### Computed minimum direct gap, volume per atom and density for a set of crystals that contain arsenic

Calculations with PBE in the unnamed code supply the minimum direct gap, volume per atom and density of the 6 crystals that contain arsenic gathered in the following table. As for the mean atomic mass, it follows from the formula and involves no calculation.

```
crystal             minimum direct gap (eV)  volume per atom (Å³)  mean atomic mass (u)  density (g/cm³)
AlAs (zinc blende)                     1.78                  23.5                    51             3.60
GaAs (zinc blende)                     0.16                  23.7                    72             5.06
BAs (zinc blende)                      3.25                  13.9                    43             5.12
AlAs (wurtzite)                        1.70                  23.5                    51             3.60
BAs (P4_2/mnm)                         1.18                  14.7                    43             4.85
BAs (P6_422)                           2.15                  12.9                    43             5.51
```

Where the volume per atom is larger, the minimum direct gap is usually smaller. For AlAs (zinc blende), the volume per atom of 23.5 Å³ exceeds the 14.7 Å³ of BAs (P4_2/mnm), yet its minimum direct gap is larger, 1.78 eV against 1.18 eV, contrary to the trend. In the series BAs (zinc blende) 3.25 eV, AlAs (zinc blende) 1.78 eV, GaAs 0.16 eV, the minimum direct gap decreases steadily from one member to the next.